### Band gap and formation energy of crystals that contain scandium: calculated values

The table below lists the band gap and formation energy of 8 crystals that contain scandium, as they were calculated with LDA in CP2K 2026.2. The mean atomic mass was not a result of the calculations. It followed directly from the formula.

| crystal | structure | band gap (eV) | formation energy (eV/atom) | mean atomic mass (u) |
|---|---|---|---|---|
| ScAlGaInN4 | Pm | 1.9 | -1.12 | 39 |
| YScIn2N4 | P2/m | 1.8 | -1.13 | 52 |
| ScGaIn2N4 | P3m1 | 0.7 | -0.75 | 50 |
| ScGa2InN4 | P2/m | 0.7 | -0.73 | 44 |
| Sc4Te3Se3 | C2/m | 0.2 | -1.47 | 80 |
| ScGaGeTe4 | R3m | 0.0 | -0.53 | 100 |
| Y2ScAlN4 | P4mm | 0.0 | -1.89 | 38 |
| Sc3CoC4 | Immm | 0.0 | -0.56 | 30 |

No clear relation between the formation energy and the band gap appeared in this table. Splitting the table into the 4 crystals that contain indium and the rest gave mean values of the band gap of 1.3 eV and 0.1 eV, respectively.

With LDA, calculated band gaps usually came out smaller than measured values.